### Crystals of space group Pmmm that contain tin and their calculated density of states near the Fermi level, density, maximum zone-centre phonon frequency without LO shift and lattice parameter a

We list 7 crystals of space group Pmmm that contain tin in the table below. Each row shows the density of states near the Fermi level, density, maximum zone-centre phonon frequency without LO shift and lattice parameter a of one crystal. These values were computed with PBEsol in the unnamed plane-wave code.

```
crystal     DOS within 0.2 eV of the Fermi level (states/eV per atom)  density (g/cm³)  max. phonon at Γ, no LO shift (cm⁻¹)  a (Å)
CoNiPd4Sn2                                                      0.784           11.056                                 230.3   3.91
Ti2ZnSn                                                         0.764            6.954                                 266.1   2.92
CoCuAgSn                                                        0.642           10.003                                 217.9   3.50
NiAuPd4Sn2                                                      0.457           12.261                                 208.0   3.90
NiAgPd4Sn2                                                      0.434           11.109                                 209.3   3.88
NiCuPdSn                                                        0.433           10.328                                 232.2   3.74
NiCuPd4Sn2                                                      0.389           10.991                                 223.1   3.87
```

CoNiPd4Sn2 has the largest lattice parameter a in the table, at 3.91 Å. Ti2ZnSn has the smallest, at 2.92 Å. Where the lattice parameter a is larger, the density is usually higher too. Compare CoNiPd4Sn2 with NiAuPd4Sn2. The lattice parameter a is larger for CoNiPd4Sn2 (3.91 Å against 3.90 Å). The density is lower for CoNiPd4Sn2 (11.056 g/cm³ against 12.261 g/cm³). This runs against the tendency. A calculated result does not prove that a crystal can be made. Some of these crystals exist only on paper.